## Calculated transverse speed of sound, elastic constant C44, Poisson's ratio and maximum zone-centre phonon frequency without LO shift of crystals of three elements

For 11 crystals of three elements, the transverse speed of sound, elastic constant C44, Poisson's ratio and maximum zone-centre phonon frequency without LO shift were calculated with MACE at the MACE-MPA-0 level. The results are given in the table.

```
crystal,structure,transverse speed of sound (km/s),C44 (GPa),Poisson's ratio,"max. phonon at Γ, no LO shift (cm⁻¹)"
AlCuO2,P3m1,2.86,24.69,0.33,785.63
MgAl2N2,R-3m,4.85,34.94,0.30,634.24
VMo2N3,P-6m2,4.56,161.48,0.30,632.83
MgCu5O6,P3m1,1.90,17.98,0.43,540.31
TiIn3O6,R3,2.83,50.84,0.34,486.83
HfVN2,P4/mmm,3.22,82.78,0.31,464.44
NbAl2Ru3,P4/mmm,3.70,103.97,0.27,346.01
MgHg4S5,I-4m2,1.58,24.62,0.36,307.68
TaNbCo6,Fm-3m,3.25,145.57,0.30,261.15
Cd6SeS5,P-3m1,2.23,30.67,0.31,250.09
Cu3Pd3Sn2,P-6m2,1.98,37.43,0.35,187.12
```

- Crystals with a higher Poisson's ratio tend to have a lower transverse speed of sound.
- Not every pair fits. For MgAl2N2 the Poisson's ratio is 0.30 and the transverse speed of sound is 4.85 km/s. For NbAl2Ru3 they are 0.27 and 3.70 km/s. The transverse speed of sound of MgAl2N2 is higher, although its Poisson's ratio is higher.
- Of all entries, MgAl2N2 has the highest transverse speed of sound and MgHg4S5 the lowest, with 4.85 km/s and 1.58 km/s respectively.